# Density, maximum zone-centre phonon frequency without LO shift and mean nearest-neighbour distance computed for a set of crystals of three elements

Each of the 12 crystals of three elements in the table was calculated with PBEsol in Quantum ESPRESSO 7.5, and the table gives the resulting density, maximum zone-centre phonon frequency without LO shift and mean nearest-neighbour distance.

<table>
<tr><th>crystal</th><th>structure</th><th>density (g/cm³)</th><th>max. phonon at Γ, no LO shift (cm⁻¹)</th><th>mean nearest-neighbour distance (Å)</th></tr>
<tr><td>NaLi5P2</td><td>P3m1</td><td>1.6</td><td>458.1</td><td>2.5124</td></tr>
<tr><td>Mg2CdS3</td><td>I-4m2</td><td>3.1</td><td>367.6</td><td>2.4585</td></tr>
<tr><td>Li8HfO6</td><td>R-3</td><td>4.2</td><td>676.0</td><td>1.9245</td></tr>
<tr><td>ZrSiC2</td><td>R3m</td><td>4.5</td><td>765.0</td><td>1.9702</td></tr>
<tr><td>NaZnN</td><td>half-Heusler</td><td>4.6</td><td>405.3</td><td>2.2828</td></tr>
<tr><td>Zn4Te3S</td><td>P-43m</td><td>5.5</td><td>262.2</td><td>2.4680</td></tr>
<tr><td>MgHfO3</td><td>R32</td><td>7.3</td><td>697.9</td><td>2.0421</td></tr>
<tr><td>HfSiC2</td><td>R3m</td><td>7.4</td><td>781.7</td><td>1.9633</td></tr>
<tr><td>Ag2PdO2</td><td>Immm</td><td>8.8</td><td>471.1</td><td>2.1276</td></tr>
<tr><td>ZnAlPt</td><td>half-Heusler</td><td>9.4</td><td>264.0</td><td>2.5426</td></tr>
<tr><td>InCu2Ag</td><td>F-43m</td><td>9.6</td><td>177.5</td><td>2.6948</td></tr>
<tr><td>HfNb2C</td><td>P6_3/mmc</td><td>9.9</td><td>633.2</td><td>2.4098</td></tr>
</table>

In most pairs of crystals, the one with the higher maximum zone-centre phonon frequency without LO shift has the smaller mean nearest-neighbour distance. The comparison of NaLi5P2 with Mg2CdS3 runs against the tendency: the maximum zone-centre phonon frequency without LO shift of NaLi5P2 is higher (458.1 cm⁻¹ against 367.6 cm⁻¹), whereas its mean nearest-neighbour distance is larger (2.5124 Å against 2.4585 Å).

The comparison of ZrSiC2 with Li8HfO6 also runs against the tendency. The maximum zone-centre phonon frequency without LO shift of ZrSiC2 is higher (765.0 cm⁻¹ versus 676.0 cm⁻¹), but its mean nearest-neighbour distance is larger (1.9702 Å versus 1.9245 Å). In maximum zone-centre phonon frequency without LO shift, the table spans from InCu2Ag, at 177.5 cm⁻¹, up to HfSiC2, at 781.7 cm⁻¹. Averaged over the 3 crystals that contain carbon, the maximum zone-centre phonon frequency without LO shift is 726.6 cm⁻¹, while the remaining crystals average 420.0 cm⁻¹.